For 6 films with (11-20) faces that contain iridium, the density of states near the Fermi level and mean nearest-neighbour distance given here were calculated with PBEsol, using the unnamed plane-wave code.

```
crystal               crystal structure                    film  DOS within 0.2 eV of the Fermi level (states/eV per atom)  mean nearest-neighbour distance (Å)
Co3Ni5Ir2Si20(11-20)                  –  9 Å, Ir at the surface                                                       0.34                                2.304
Al3Co3Cu3Ir(11-20)                    –  8 Å, Co at the surface                                                       0.73                                2.370
Mn2CoIrGe2(11-20)                 P-6m2                   8.3 Å                                                       0.76                                2.432
Al3Ga3Cu3Ir(11-20)                    –  8 Å, Ga at the surface                                                       0.27                                2.452
Ti3Al3Cu3Ir(11-20)                    –  8 Å, Ti at the surface                                                       0.88                                2.461
Al6Cu3Ir(11-20)                    P3m1                   4.1 Å                                                       0.49                                2.464
```

Among these crystals, Al6Cu3Ir(11-20) has the largest mean nearest-neighbour distance, at 2.464 Å, and Co3Ni5Ir2Si20(11-20) the smallest, at 2.304 Å. No clear connection between the mean nearest-neighbour distance and the density of states near the Fermi level can be seen among these crystals. Ti3Al3Cu3Ir(11-20) and Al6Cu3Ir(11-20) differ little in mean nearest-neighbour distance (2.461 Å and 2.464 Å) but clearly in density of states near the Fermi level (0.88 states/eV per atom and 0.49 states/eV per atom).